Calculated values (MACE-MPA-0, MACE 0.3.16) of the outward shift of the neighbours and defect formation energy are tabulated for 8 point defects in crystals that contain gallium.

```
crystal     crystal structure                                               defect  mean outward shift of neighbours (Å)  defect formation energy (eV)
AlGaSbP                   R3m                  Ga-on-Al antisite, cell of 28 atoms                                 0.024                         0.279
AlGa4As5                 Imm2   Ga-on-As antisite (next to 4 Ga), cell of 30 atoms                                -0.012                         1.321
GaAlP2                   P3m1  P vacancy (next to 3 Al and 1 Ga), cell of 35 atoms                                -0.288                         3.279
AlGa2InSb4               Pmm2    In-on-Ga antisite (site 2 of 2), cell of 32 atoms                                 0.122                         0.139
Ga2Cu                  P4/mmm                  Cu-on-Ga antisite, cell of 24 atoms                                -0.057                         0.059
Al2GaInN4                  Cm           Ga vacancy (site 2 of 2), cell of 31 atoms                                 0.267                         6.852
AlGa2In3N6               P31m  N vacancy (next to 1 Ga and 3 In), cell of 35 atoms                                -0.118                         0.993
Al3GaAs3P                 R3m           As vacancy (site 2 of 3), cell of 31 atoms                                -0.312                         3.429
```

Sorting by the defect formation energy gives no clear ordering of the outward shift of the neighbours. The highest defect formation energy in the table is found for the Ga vacancy in Al2GaInN4 (6.852 eV), the lowest for the Cu-on-Ga antisite in Ga2Cu (0.059 eV). Only neutral defects were considered, and atoms were taken as exchanged with the pure elements.